Crystals that contain gallium: band gaps

For 9 crystals that contain gallium we calculated the band gaps with revPBE, running VASP, and the results are summarised below. Relaxation of the structures had been done with PBEsol ahead of these runs. Unlike the other columns, the mean atomic mass comes straight from the formula rather than from the calculations.

| crystal | structure | band gap (eV) | mean atomic mass (u) |
|---|---|---|---|
| AlGaO3 | R-3 | 4.16 | 28.9 |
| LiGaS2 | P-4m2 | 2.33 | 35.2 |
| GaInO3 | Cm | 1.32 | 46.5 |
| Ga3As2P | Imm2 | 1.00 | 65.0 |
| GaAlAs2 | R3m | 0.92 | 61.6 |
| Ga3Sb2P | Imm2 | 0.24 | 80.6 |
| VGaGeC | P3m1 | 0.00 | 51.3 |
| Ga2InSb2P | P3m1 | 0.00 | 88.1 |
| GaRu6Sn | P-6m2 | 0.00 | 99.4 |

Crystals with a larger band gap tend to have a lower mean atomic mass. The tendency does not hold for Ga3As2P against VGaGeC: the band gap is larger for Ga3As2P (1.00 eV against 0.00 eV), whereas its mean atomic mass is higher (65.0 u against 51.3 u).